Data brief: mean nearest-neighbour distance, formation energy and density of crystals of space group Cm

The table lists mean nearest-neighbour distance, formation energy and density for 11 crystals of space group Cm. All values were calculated with PET-OMAD-S+D3(BJ) in UPET.

| crystal | mean nearest-neighbour distance (Å) | formation energy (eV/atom) | density (g/cm³) |
|---|---|---|---|
| Si5GeC6 | 1.8781 | −0.20 | 3.79 |
| Si5SnC6 | 1.8875 | −0.06 | 4.17 |
| MgZn2Si3N6 | 1.7727 | −0.82 | 4.32 |
| Ga4In2AsP5 | 2.3764 | −0.25 | 4.73 |
| Si5PbC6 | 1.8939 | 0.11 | 5.16 |
| Sb4SeS5 | 2.6855 | −0.35 | 5.30 |
| ScGa2In3As6 | 2.4989 | −0.24 | 5.33 |
| GaInSbP | 2.4578 | −0.09 | 5.42 |
| Al2Ga3InN6 | 1.9217 | −0.83 | 5.56 |
| GeSnC2 | 2.0113 | 0.54 | 6.61 |
| Bi3SbTe6 | 3.0324 | −0.19 | 8.09 |

Bi3SbTe6 has the largest mean nearest-neighbour distance in the table: 3.0324 Å. MgZn2Si3N6 has the smallest: 1.7727 Å. The mean nearest-neighbour distance and the density tend to rise together. Crystals with a larger mean nearest-neighbour distance mostly have a higher density.

Not every pair fits. For Sb4SeS5, the mean nearest-neighbour distance is 2.6855 Å, larger than the 2.0113 Å of GeSnC2. Its density of 5.30 g/cm³ is lower than the 6.61 g/cm³ of GeSnC2. Along Si5GeC6 1.8781 Å, Si5SnC6 1.8875 Å, Si5PbC6 1.8939 Å, one element moves down a group. The mean nearest-neighbour distance goes up without a break.